### Films with (010) faces that contain antimony: density of states near the Fermi level and work function

For 7 films with (010) faces that contain antimony, the density of states near the Fermi level and work function were calculated with r2SCAN using VASP 6.6.1, and the results are collected in the table below. The crystal structures used in these calculations had previously been relaxed with PBEsol.

| crystal | crystal structure | film | DOS within 0.2 eV of the Fermi level (states/eV per atom) | work function (eV) |
|---|---|---|---|---|
| AlSb(010) | Cm | 9.6 Å | 0.2 | 4.383 |
| InAu3BiSb(010) | P2_1/m | 8.2 Å | 0.3 | 4.069 |
| GaAlSb2(010) | Cm | 11.0 Å | 0.3 | 4.345 |
| NiSi2SbP2(010) | – | 11 Å, Sb at the surface | 0.4 | 4.649 |
| BiSbTe4(010) | C2/m | 6.9 Å | 0.5 | 4.744 |
| InPt4Sb(010) | C2/m | 5.9 Å | 0.6 | 4.835 |
| NbSb2(010) | C2/m | 3.6 Å | 0.6 | 4.639 |

A tendency can be observed for the work function to be larger in crystals whose density of states near the Fermi level is higher, though not without exceptions. Compared with AlSb(010), InAu3BiSb(010) has the higher density of states near the Fermi level (0.3 states/eV per atom against 0.2 states/eV per atom) and nevertheless the smaller work function (4.069 eV against 4.383 eV), contrary to the tendency.